Crystals that contain ruthenium compared by mean nearest-neighbour distance and formation energy

We calculated the mean nearest-neighbour distance and formation energy of 8 crystals that contain ruthenium with PBE. The calculations used GPAW 26.7.0. The table gives the results. Mean atomic masses are taken from the formula alone.

```
crystal	mean nearest-neighbour distance (Å)	mean atomic mass (u)	formation energy (eV/atom)
RuC2 (Pmmn)	1.70	41.7	0.465
CoNi2RuSi8 (P2/m)	2.34	41.8	-0.371
CoNiRu2Si8 (P4mm)	2.38	45.4	-0.336
Ru11Mo (Pmm2)	2.66	100.6	-0.012
Ni2RuPb (Heusler)	2.66	106.4	0.409
TaRu2 (cubic Laves)	2.69	127.7	-0.055
TaRu3 (P6_3/mmc)	2.72	121.0	-0.172
NbRu (CsCl type)	2.75	97.0	-0.170
```

Crystals with a larger mean nearest-neighbour distance tend to have a higher mean atomic mass. An exception is NbRu. Its mean nearest-neighbour distance of 2.75 Å is larger than the 2.66 Å of Ni2RuPb. Its mean atomic mass of 97.0 u is lower than the 106.4 u of Ni2RuPb. The mean nearest-neighbour distance ranges from 1.70 Å for RuC2 to 2.75 Å for NbRu.